Films with (11-20) faces that contain carbon: calculated mean nearest-neighbour distance and surface energy

This table gives the mean nearest-neighbour distance and surface energy of 17 films with (11-20) faces that contain carbon, as obtained from PBE calculations carried out in Quantum ESPRESSO 7.5.

| crystal | crystal structure | film | mean nearest-neighbour distance (Å) | surface energy (J/m²) |
|---|---|---|---|---|
| WC(11-20) | WC type | 7.3 Å | 2.13 | 3.760 |
| TaNbC2(11-20) | P-6m2 | 9.3 Å | 2.16 | 3.357 |
| MoC(11-20) | WC type | 5.8 Å | 2.09 | 3.327 |
| HfNbC2(11-20) | P-6m2 | 8.0 Å | 2.18 | 3.304 |
| ZrNb3C4(11-20) | R-3m | 6.4 Å | 2.13 | 3.042 |
| Hf2Ti2CN3(11-20) | R-3m | 4.7 Å | 2.13 | 2.999 |
| HfNbCN(11-20) | R3m | 4.8 Å | 2.16 | 2.935 |
| TaMoCN(11-20) | P3m1 | 4.4 Å | 2.10 | 2.732 |
| ScTiCN(11-20) | R3m | 9.4 Å | 2.05 | 2.621 |
| TaC(11-20) | P6_3/mmc | 5.6 Å | 2.09 | 2.359 |
| ZrC(11-20) | R3m | 6.6 Å | 2.16 | 2.082 |
| WSiC2(11-20) | R3m | 4.7 Å | 1.88 | 1.909 |
| MoSiC2(11-20) | R3m | 7.8 Å | 1.89 | 1.828 |
| TiSiC2(11-20) | P6_3mc | 6.4 Å | 1.87 | 1.788 |
| Zr2CS(11-20) | P6_3/mmc | 3.4 Å | 2.26 | 1.725 |
| Y3C2I(11-20) | P-3m1 | 3.7 Å | 2.41 | 0.894 |
| Sc2SeC(11-20) | P3m1 | 7.6 Å | 2.20 | 0.601 |

At the two ends of the range in surface energy are WC(11-20), with 3.760 J/m², and Sc2SeC(11-20), with 0.601 J/m². For these crystals, the surface energy and the mean nearest-neighbour distance appear to vary independently of each other. The mean surface energy is 3.159 J/m² for the 4 crystals that contain niobium and 2.202 J/m² for all other entries.